## Crystals that contain iron: elastic constant C11, mean nearest-neighbour distance and elastic constant C33

I ran SevenNet-0 calculations in SevenNet on 14 crystals that contain iron, and the table below collects their elastic constant C11, mean nearest-neighbour distance and elastic constant C33. Mean atomic masses come from the chemical formulas and are not part of the computed results.

| crystal | structure | mean atomic mass (u) | C11 (GPa) | mean nearest-neighbour distance (Å) | C33 (GPa) |
|---|---|---|---|---|---|
| AlFeNi6 | P4/mmm | 54.37 | 283 | 2.49 | 231.11 |
| Fe4AsP | P4mm | 54.88 | 168 | 2.31 | 273.39 |
| TiFeCoNi | P4mm | 55.33 | 132 | 2.50 | 285.16 |
| Mn3Fe3Ni2 | P4mm | 56.22 | 306 | 2.41 | 340.79 |
| Mn3Fe2Co3 | R-3m | 56.66 | 184 | 2.39 | 208.51 |
| MnFeCo2 | P4mm | 57.16 | 563 | 2.40 | 432.34 |
| Fe3CoNi2 | P4/mmm | 57.31 | 238 | 2.51 | 187.61 |
| Mn2FeNi9 | P4/mmm | 57.83 | 231 | 2.50 | 229.52 |
| Na2CdFeAs2 | P-4m2 | 60.68 | 41 | 2.79 | 46.55 |
| FeSnBi2O6 | R3 | 68.85 | 153 | 2.14 | 96.84 |
| Ga2FePt | P4/mmm | 97.59 | 131 | 2.59 | 142.70 |
| Fe2Co3Pt3 | P-4m2 | 109.22 | 224 | 2.61 | 240.08 |
| Hf3Fe3Ge2Pb | P-62m | 117.27 | 153 | 2.57 | 129.57 |
| HfFePb | P-62m | 147.18 | 162 | 2.75 | 140.27 |

Crystals with a higher elastic constant C33 mostly have a higher elastic constant C11 as well, though not in every case. Compare TiFeCoNi with Fe3CoNi2: TiFeCoNi has the higher elastic constant C33 (285.16 GPa versus 187.61 GPa), but an elastic constant C11 (132 GPa) that is lower than that of Fe3CoNi2 (238 GPa).